Mean nearest-neighbour distance and formation energy across crystals of space group C2/m

Table entries give the mean nearest-neighbour distance and formation energy for 18 crystals of space group C2/m. These values come from LDA calculations carried out in CP2K. Mean atomic masses are taken from the formula of each crystal.

| crystal | mean nearest-neighbour distance (Å) | mean atomic mass (u) | formation energy (eV/atom) |
|---|---|---|---|
| CuTe2C2N2 | 1.507 | 53.0 | 0.50 |
| SiSnPb | 2.549 | 118.0 | 0.27 |
| GaInSbAs | 2.798 | 95.3 | 0.02 |
| Bi4Te3S3 | 2.847 | 131.5 | −0.25 |
| AlGaInTe3 | 2.888 | 99.1 | −0.28 |
| Cd6Te3Se2S | 2.810 | 103.9 | −0.35 |
| Ga2Se5 | 2.417 | 76.3 | −0.39 |
| In4Te3S3 | 2.659 | 93.8 | −0.41 |
| Sb2AsPF | 2.380 | 73.7 | −0.45 |
| Ca2Si2Te3S3 | 2.508 | 61.5 | −0.85 |
| ZrTiC2 | 2.195 | 40.8 | −0.86 |
| MoSeS | 2.425 | 69.0 | −0.90 |
| In4PClO4 | 2.231 | 59.0 | −1.19 |
| MgCdCl4 | 2.529 | 46.4 | −1.63 |
| ScIn2Cu3O6 | 1.896 | 46.8 | −1.71 |
| Ga2O3 | 1.860 | 37.5 | −2.13 |
| Zr5TiN6 | 2.206 | 49.0 | −2.23 |
| CaZnO2 | 2.064 | 34.4 | −2.37 |

Where the formation energy is higher, the mean atomic mass is mostly higher too. The tendency does not hold for CuTe2C2N2 and In4Te3S3: CuTe2C2N2 has the higher formation energy, 0.50 eV/atom against −0.41 eV/atom, but a lower mean atomic mass, 53.0 u against 93.8 u. The formation energy ranges from −2.37 eV/atom for CaZnO2 to 0.50 eV/atom for CuTe2C2N2.